Crystals that contain hydrogen: calculated effective electron mass, volume per atom and minimum optical phonon frequency

The table lists the effective electron mass, volume per atom and minimum optical phonon frequency of 6 crystals that contain hydrogen, as calculated with rVV10 in the unnamed plane-wave code.

```json
[
  {"crystal": "PbHCl2", "structure": "P2_1/c", "electron mass (mₑ)": 0.638, "volume per atom (Å³)": 26.2, "min. optical phonon at Γ (cm⁻¹)": 26},
  {"crystal": "SnH9C3I", "structure": "P2_1/m", "electron mass (mₑ)": 0.755, "volume per atom (Å³)": 13.2, "min. optical phonon at Γ (cm⁻¹)": -33},
  {"crystal": "H8SeC13", "structure": "P2/c", "electron mass (mₑ)": 2.022, "volume per atom (Å³)": 10.6, "min. optical phonon at Γ (cm⁻¹)": 17},
  {"crystal": "PH13C16O2", "structure": "P-1", "electron mass (mₑ)": 2.038, "volume per atom (Å³)": 9.4, "min. optical phonon at Γ (cm⁻¹)": 43},
  {"crystal": "H3CF", "structure": "P2_1/c", "electron mass (mₑ)": 1.069, "volume per atom (Å³)": 8.8, "min. optical phonon at Γ (cm⁻¹)": 36},
  {"crystal": "H4CN2O", "structure": "P2_12_12", "electron mass (mₑ)": 0.844, "volume per atom (Å³)": 8.4, "min. optical phonon at Γ (cm⁻¹)": 97}
]
```

The minimum optical phonon frequency ranges from −33 cm⁻¹ for SnH9C3I to 97 cm⁻¹ for H4CN2O. As a general tendency, the volume per atom is smaller where the minimum optical phonon frequency is higher. One exception concerns PbHCl2 and SnH9C3I. The minimum optical phonon frequency is higher for PbHCl2 (26 cm⁻¹) than for SnH9C3I (−33 cm⁻¹), while the volume per atom of PbHCl2, at 26.2 Å³, is larger than that of SnH9C3I, at 13.2 Å³. Negative values in the phonon table are to be read as imaginary frequencies. Where one occurs, the structure in this form is not stable.